## Crystals of three elements: calculated minimum optical phonon frequency, elastic constant C11 and elastic constant C33

The table below contains 10 crystals of three elements, together with their minimum optical phonon frequency, elastic constant C11 and elastic constant C33 as calculated in the unnamed plane-wave code with PBE+D3(BJ).

<table>
<tr><th>crystal</th><th>structure</th><th>min. optical phonon at Γ (cm⁻¹)</th><th>C11 (GPa)</th><th>C33 (GPa)</th></tr>
<tr><td>VSnS4</td><td>P-3m1</td><td>−134.40</td><td>133.5</td><td>37.23</td></tr>
<tr><td>Hf3SeS5</td><td>P3m1</td><td>21.03</td><td>139.6</td><td>43.43</td></tr>
<tr><td>GaInS2</td><td>P-6m2</td><td>21.25</td><td>87.9</td><td>38.30</td></tr>
<tr><td>Nb2SnS6</td><td>P-3m1</td><td>29.65</td><td>153.8</td><td>48.83</td></tr>
<tr><td>WMoTe4</td><td>P-6m2</td><td>29.80</td><td>138.8</td><td>69.05</td></tr>
<tr><td>Pt2SnS6</td><td>P-3m1</td><td>30.42</td><td>182.5</td><td>32.71</td></tr>
<tr><td>SiGeS4</td><td>P-4m2</td><td>44.02</td><td>160.2</td><td>27.68</td></tr>
<tr><td>GaInS2</td><td>R3m</td><td>56.22</td><td>89.3</td><td>36.42</td></tr>
<tr><td>Zr3HfSe8</td><td>P-3m1</td><td>60.36</td><td>115.9</td><td>48.75</td></tr>
<tr><td>MoTeSe</td><td>R3m</td><td>138.52</td><td>159.2</td><td>61.01</td></tr>
</table>

Knowing the minimum optical phonon frequency of a crystal in this table gives no clear indication of its elastic constant C11. Although the minimum optical phonon frequency of Hf3SeS5 (21.03 cm⁻¹) is close to that of GaInS2 (P-6m2) (21.25 cm⁻¹), their elastic constant C11 differs clearly: 139.6 GPa against 87.9 GPa. A remark on the table: any negative phonon frequency represents an imaginary one. The structure in question is therefore not stable as given.